Listed here are 6 crystals that contain tellurium with their volume per atom, band gap and effective electron mass, calculated at the PBE level using GPAW 26.7.0.

| crystal | structure | volume per atom (Å³) | band gap (eV) | electron mass (mₑ) |
|---|---|---|---|---|
| In4Te2SeS | Pm | 30.625 | 0.72 | 0.2 |
| CuAu2TeS3I | Cm | 29.088 | 0.61 | 0.6 |
| ZnPbTe2 | P3m1 | 37.489 | 0.60 | 0.3 |
| Zn3Te2Se | P3m1 | 27.318 | 0.59 | 0.1 |
| Mg2ZnTe2S | P3m1 | 29.128 | 0.58 | 0.2 |
| Rb2Pd3Te4 | Fddd | 33.036 | 0.52 | 0.6 |

The band gap ranges from 0.52 eV for Rb2Pd3Te4 to 0.72 eV for In4Te2SeS. The band gap does not follow the effective electron mass in any evident way here. PBE usually gives band gaps that are smaller than measured.